Crystals of three elements: density and mean nearest-neighbour distance

Calculations with MACE-MPA-0+D3(BJ), performed in MACE, provide the density and mean nearest-neighbour distance of 14 crystals of three elements, which are shown in the table. Unlike the other columns, the mean atomic mass is not calculated but is fixed by the chemical formula.

| crystal | density (g/cm³) | mean nearest-neighbour distance (Å) | mean atomic mass (u) |
|---|---|---|---|
| Mg3Be2O5 (Imm2) | 2.9 | 1.766 | 17 |
| Na2CO3 (C2/m) | 2.5 | 1.677 | 18 |
| NaBF4 (Cmcm) | 2.5 | 1.563 | 18 |
| Al5BN6 (R32) | 3.3 | 1.733 | 19 |
| CaMg7Si4 (P-43m) | 2.1 | 2.726 | 27 |
| Ti3SnO8 (Immm) | 4.9 | 1.968 | 33 |
| SrMg2N2 (P-3m1) | 3.8 | 2.262 | 33 |
| ScGaS3 (P3m1) | 3.3 | 2.358 | 42 |
| YCuS2 (R-3m) | 3.6 | 2.268 | 54 |
| Zn2SeS (I2_12_12_1) | 4.8 | 2.366 | 60 |
| SnPbO3 (P4mm) | 8.9 | 2.151 | 75 |
| In2AsP (P-4m2) | 5.1 | 2.589 | 84 |
| Al2Ga3Sb5 (I-4m2) | 5.0 | 2.652 | 87 |
| SrSnBr4 (P4/nmm) | 4.5 | 2.944 | 88 |

As a rule, though not without exceptions, the crystals whose mean nearest-neighbour distance is larger are also those whose mean atomic mass is higher. A case that does not fit is that of CaMg7Si4 and SnPbO3. The mean nearest-neighbour distance is 2.726 Å for CaMg7Si4 and 2.151 Å for SnPbO3, and the mean atomic mass is 27 u and 75 u, so the crystal with the larger mean nearest-neighbour distance here has the lower mean atomic mass. In this set, SrSnBr4 stands at the top in mean nearest-neighbour distance, with 2.944 Å, and NaBF4 at the bottom, with 1.563 Å.